## How crystals of space group Cmcm that contain oxygen compare: density and lattice parameter b

The table lists 10 crystals of space group Cmcm that contain oxygen. For each one it gives the density and lattice parameter b. All values were calculated with PBE+D3(BJ) in VASP. Calculations like these cannot tell whether every one of these crystals can actually be made. Some exist only on paper.

```
crystal    density (g/cm³)    b (Å)
V2O5                  3.00   9.8686
LiNbSe2O7             4.16   7.4634
MgGe2O5               4.72   9.7771
NbAgSe2O7             5.05   7.8073
Sb2O5                 5.48  10.1476
NbAuSe2O7             5.95   8.0742
AgO2                  6.47  10.2803
SnPbO3                8.74  11.0876
PbGeO3                8.78  11.0314
AuO2                  9.11  10.7267
```

Crystals with a higher density mostly have a larger lattice parameter b as well. The rule is not strict, though. Not every crystal fits. NbAgSe2O7 has a higher density than V2O5, 5.05 g/cm³ against 3.00 g/cm³. Yet its lattice parameter b is smaller, 7.8073 Å against 9.8686 Å.

A further case involves AuO2 and SnPbO3. With a density of 9.11 g/cm³, AuO2 is ahead of SnPbO3, which has 8.74 g/cm³. But the lattice parameter b of AuO2 comes to 10.7267 Å, and that of SnPbO3 to 11.0876 Å. So the lattice parameter b of AuO2 is smaller. At the top for density stands AuO2, with 9.11 g/cm³. At the bottom stands V2O5, with 3.00 g/cm³.